Band gap, formation energy, volume per atom and effective electron mass for crystals of 5 elements

We calculated the band gap, formation energy, volume per atom and effective electron mass of 19 crystals of 5 elements with HSE06, using VASP. The values are collected below.

| crystal | band gap (eV) | formation energy (eV/atom) | volume per atom (Å³) | electron mass (mₑ) |
|---|---|---|---|---|
| Na2InH4O4F (P4/nmm) | 5.053 | -1.52 | 12.659 | 0.539 |
| Ba2Ca2BiSbS (I4mm) | 1.077 | -1.50 | 35.928 | 0.238 |
| Ba2Ca2BiPS (I4mm) | 0.972 | -1.39 | 33.716 | 0.263 |
| Mg3ZnTeSe2S (Amm2) | 1.842 | -1.14 | 26.182 | 0.206 |
| Na2MgSnSe3S (Cm) | 2.053 | -1.00 | 28.898 | 0.279 |
| MgZnGaAgS4 (I-4) | 3.047 | -0.93 | 21.463 | 0.218 |
| ZnCd3Te2SeS (Pm) | 0.823 | -0.61 | 29.555 | 0.124 |
| AlGa2Cd3As3Se3 (Cm) | 1.361 | -0.60 | 25.578 | 0.083 |
| CdCuAgSiSe4 (I-4) | 1.425 | -0.50 | 24.221 | 0.137 |
| Ag2HgSiTe3O (Cm) | 1.066 | -0.44 | 28.802 | 0.159 |
| GaAgHg2Se3S (Cm) | 0.734 | -0.44 | 26.380 | 0.071 |
| GaAgHg2Se2S2 (Fmm2) | 0.908 | -0.43 | 25.526 | 0.087 |
| Cu2HgSnSe3S (Cm) | 0.518 | -0.39 | 24.019 | 0.069 |
| Cu2HgSnSeS3 (Cm) | 0.759 | -0.39 | 22.358 | 0.104 |
| Cu2HgSnSe2S2 (Fmm2) | 0.649 | -0.39 | 23.204 | 0.091 |
| Cu2HgSiTe3S (Cm) | 0.923 | -0.29 | 25.894 | 0.191 |
| Ag2HgSiTe3S (Cm) | 1.117 | -0.25 | 29.807 | 0.148 |
| Zn4Ge2SnPbAs8 (C2) | 0.619 | -0.22 | 24.219 | 0.041 |
| Be2SiSnSb2As2 (P1) | 0.745 | -0.12 | 23.080 | 0.273 |

The band gap mostly follows the effective electron mass. A crystal whose effective electron mass is larger usually also has a larger band gap. An exception appears with Be2SiSnSb2As2, whose effective electron mass of 0.273 mₑ exceeds that of AlGa2Cd3As3Se3 (0.083 mₑ). Its band gap, 0.745 eV, is nevertheless smaller than that of AlGa2Cd3As3Se3, 1.361 eV.

Ba2Ca2BiPS and CdCuAgSiSe4 also go against the trend: Ba2Ca2BiPS has the larger effective electron mass (0.263 mₑ against 0.137 mₑ), yet its band gap is smaller than that of CdCuAgSiSe4 (0.972 eV against 1.425 eV). Of all entries, Na2InH4O4F reaches the largest effective electron mass with 0.539 mₑ, while Zn4Ge2SnPbAs8 stays at 0.041 mₑ, the smallest value listed.